### Point defects in crystals that contain tellurium and their calculated distance to the site's neighbours and change in volume per atom

We calculated the distance to the site's neighbours and change in volume per atom of 16 point defects in crystals that contain tellurium with PBE as implemented in VASP 6.6.1, and the table that follows reports the values obtained.

| crystal | crystal structure | defect | mean distance to neighbours (Å) | change in volume (%) |
|---|---|---|---|---|
| Cd5HgTe4Se2 | P3m1 | I-doped, cell of 36 atoms | 3.1422 | 2.741 |
| CuTe2 | Pa-3 | Ag-doped, cell of 24 atoms | 2.9172 | 2.214 |
| GeSnTeS | R3m | 25% P | 2.8174 | -3.320 |
| AlCuTe2 | I-42d | Cd-doped, cell of 32 atoms | 2.8159 | 0.928 |
| Mg2Hg2Te3Se | Pmm2 | 8.33% Sb | 2.7791 | -0.139 |
| Cd3Te2Se | C222 | Li-doped, cell of 24 atoms | 2.7687 | -1.617 |
| ZnHg4Te5 | R3m | Sb-doped, cell of 30 atoms | 2.7601 | -0.399 |
| Zn2TeSe | R3m | Cd-doped, cell of 28 atoms | 2.7477 | 1.554 |
| ZnCdTe2 | P3m1 | 25% Li, −0.5% biaxial strain in the (0001) plane | 2.7211 | -0.785 |
| ZnCdHgTe3 | P3m1 | Al-doped, cell of 24 atoms | 2.6923 | -0.259 |
| ZnCdHg2Te4 | Pmm2 | 12.5% As | 2.5463 | -3.462 |
| AlGaAg2Te4 | I-4 | Co-doped, cell of 32 atoms | 2.5271 | -1.539 |
| ReTeS | F-43m | 12.5% As | 2.4968 | 0.086 |
| ScBiTeO2 | I4mm | Cd-doped, cell of 25 atoms | 2.4588 | 0.312 |
| Zn3Cd2Te3Se2 | R3m | 11.1% P | 2.3890 | -2.954 |
| Na2TeO | P31m | 11.1% N | 2.2148 | 1.040 |

The calculated distance to the site's neighbours reaches its largest value for I-doped Cd5HgTe4Se2, namely 3.1422 Å, and its smallest for Na2TeO with 11.1% N, namely 2.2148 Å. Across this table, the distance to the site's neighbours and the change in volume per atom show no clear relation to each other. Although the distance to the site's neighbours is almost identical for GeSnTeS with 25% P (2.8174 Å) and Cd-doped AlCuTe2 (2.8159 Å), their change in volume per atom differs markedly, at -3.320 % against 0.928 %.